This table holds calculated values of elastic constant C13 and mean nearest-neighbour distance for 13 crystals of space group P4/mmm that contain nitrogen. The calculations used MACE-MPA-0 and were run in MACE 0.3.16.

| crystal | C13 (GPa) | mean nearest-neighbour distance (Å) |
|---|---|---|
| ZrHf5N6 | 164 | 2.2564 |
| ZrHfV2N4 | 146 | 2.1716 |
| TiMoN2 | 143 | 2.1362 |
| TiTaCN | 132 | 2.1760 |
| Zn2Co6BN | 126 | 2.0191 |
| TaCrN2 | 119 | 2.1176 |
| HfTiCN | 114 | 2.2248 |
| HfCrN2 | 112 | 2.1603 |
| Fe2Mo2N | 110 | 2.0944 |
| YScN2 | 94 | 2.3646 |
| NbCr3N4 | 70 | 2.0416 |
| Ca3AlN3 | 45 | 2.1174 |
| La2PN | 38 | 2.8470 |

At the top of the mean nearest-neighbour distance range stands La2PN with 2.8470 Å. At the bottom stands Zn2Co6BN with 2.0191 Å. In these data, the mean nearest-neighbour distance does not follow the elastic constant C13 in any clear way.